The following table gives the elastic constant C44 and band gap for 7 crystals that contain magnesium. The values are results of BEEF-vdW calculations run in VASP.

| crystal | structure | C44 (GPa) | band gap (eV) |
|---|---|---|---|
| MgHf3N4 | Pm-3m | 162.65 | 0.0 |
| MgSnPbS3 | P3m1 | 38.27 | 0.4 |
| MgSnPbTe3 | P3m1 | 26.57 | 0.3 |
| Mg2AlAgSe4 | I-42m | 23.50 | 1.8 |
| MgSn3C4N8 | R-3m | 18.26 | 1.0 |
| MgZn3C4N8 | R-3m | 14.18 | 2.1 |
| Mg2Al2Te2S3 | P-3m1 | 5.49 | 2.4 |

As a rule, though not without exceptions, a higher elastic constant C44 is accompanied by a smaller band gap. Against this tendency, MgSnPbS3 has a higher elastic constant C44 than MgSnPbTe3 (38.27 GPa and 26.57 GPa) but a larger band gap (0.4 eV and 0.3 eV). The highest elastic constant C44 in the table belongs to MgHf3N4 (162.65 GPa), whereas the lowest elastic constant C44 is found for Mg2Al2Te2S3 (5.49 GPa).